### Band gap and mean nearest-neighbour distance for a set of crystals that contain cadmium

For 11 crystals that contain cadmium I calculated the band gap and mean nearest-neighbour distance with HSEsol, running the calculations in the unnamed code. The table lists the results. Note on the mean atomic mass: it is derived from the formula, not from the calculations.

| crystal | band gap (eV) | mean nearest-neighbour distance (Å) | mean atomic mass (u) |
|---|---|---|---|
| CdPb3Se4 (Pm-3m) | 0.000 | 2.9946 | 131.2 |
| CdPbSe2 (P4/mmm) | 0.000 | 2.9338 | 119.4 |
| Cd3PbSe4 (Pm-3m) | 0.000 | 2.8720 | 107.5 |
| CdPbS2 (P4/mmm) | 0.000 | 2.8280 | 95.9 |
| CdSe (rock salt) | 0.227 | 2.8083 | 95.7 |
| Y3CdN (Pm-3m) | 0.000 | 2.5891 | 78.6 |
| CdSnS2 (P4/mmm) | 0.000 | 2.7765 | 73.8 |
| CdS (rock salt) | 1.103 | 2.6950 | 72.2 |
| GaCdCuS3 (Cm) | 1.542 | 2.3032 | 57.0 |
| ZnGa2CdCu2S6 (P1) | 1.688 | 2.2840 | 53.1 |
| MgCdS2 (P4/mmm) | 1.075 | 2.6482 | 50.2 |

The mean nearest-neighbour distance is largest for CdPb3Se4, at 2.9946 Å, and smallest for ZnGa2CdCu2S6, at 2.2840 Å. I see a tendency for crystals with a higher mean atomic mass to have a larger mean nearest-neighbour distance too, with some exceptions. Compare Y3CdN with CdS. With 78.6 u against 72.2 u, Y3CdN has a higher mean atomic mass, yet its mean nearest-neighbour distance of 2.5891 Å is smaller than the 2.6950 Å of CdS.